Listed below are 8 crystals of space group Pm that contain silicon together with their volume per atom and Debye temperature. These values were obtained from calculations with MACE-MPA-0 performed in MACE.

```
crystal      volume per atom (Å³)  elastic Debye temperature (K)
Ti2CoPdSi4                   14.6                            408
SiGeSn2                      28.2                            220
CoPd2PtSi4                   14.1                            391
TiPt2IrSi4                   15.1                            340
Co6Ni2SiGe3                  11.4                            444
CoPt3Si3Ge                   14.7                            332
CuSiH2O4                      8.0                            608
Ni3PtSi3Ge                   13.3                            404
```

The volume per atom ranged from 8.0 Å³ for CuSiH2O4 to 28.2 Å³ for SiGeSn2. Crystals with a higher Debye temperature generally had a smaller volume per atom. This did not hold for Ti2CoPdSi4 and CoPd2PtSi4. The Debye temperature of Ti2CoPdSi4, 408 K, exceeded that of CoPd2PtSi4, 391 K, but the volume per atom of Ti2CoPdSi4 was larger, at 14.6 Å³ against 14.1 Å³.